The volumes per atom of crystals that contain beryllium

For 18 crystals that contain beryllium we have calculated the volumes per atom with PBE, using VASP, and the results are collected in the following table. Only the mean atomic mass stands apart from the calculated values, because it is determined by the formula.

```
crystal         structure  mean atomic mass (u)  volume per atom (Å³)
Zn3BeSe4             Pmm2                    65                  22.0
Zn2BeTe3           P4/mmm                    87                  29.8
Be2Si3               R-3m                    20                  12.8
Zn9BeCd2S12            Cm                    50                  20.6
Be2N         antifluorite                    11                   7.2
BeNiTe6               R-3                   104                  24.6
BeH2                I-43m                     4                  10.2
BeS4               P6/mmm                    27                  22.0
MgBeI4           P4_2/mmc                    90                  38.6
Li3Be4P            P6/mmm                    11                  14.8
KBe5C2             P6/mmm                    14                  13.0
BeTe                 I4mm                    68                  20.4
Be3Al2               Cmmm                    16                  15.7
BeH2                 Imm2                     4                   6.4
Sc2BeSb2           I4/mmm                    68                  24.9
Be4S               I4/mmm                    14                  11.8
BeSn2C2             P-3m1                    54                  16.6
BaBe                 Fmmm                    73                  48.3
```

The table suggests that the volume per atom generally follows the mean atomic mass: crystals whose mean atomic mass is higher mostly have a volume per atom that is larger too. The tendency does not hold for BeNiTe6 and BaBe. With a higher mean atomic mass (104 u against 73 u), BeNiTe6 still has a smaller volume per atom (24.6 Å³ against 48.3 Å³). Another case of this kind is BeTe set beside BeS4: the mean atomic mass of BeTe is higher (68 u versus 27 u), whereas its volume per atom is smaller, 20.4 Å³ against 22.0 Å³ for BeS4. Of the crystals in the table, BaBe has the largest volume per atom, 48.3 Å³, and BeH2 (Imm2) the smallest, 6.4 Å³.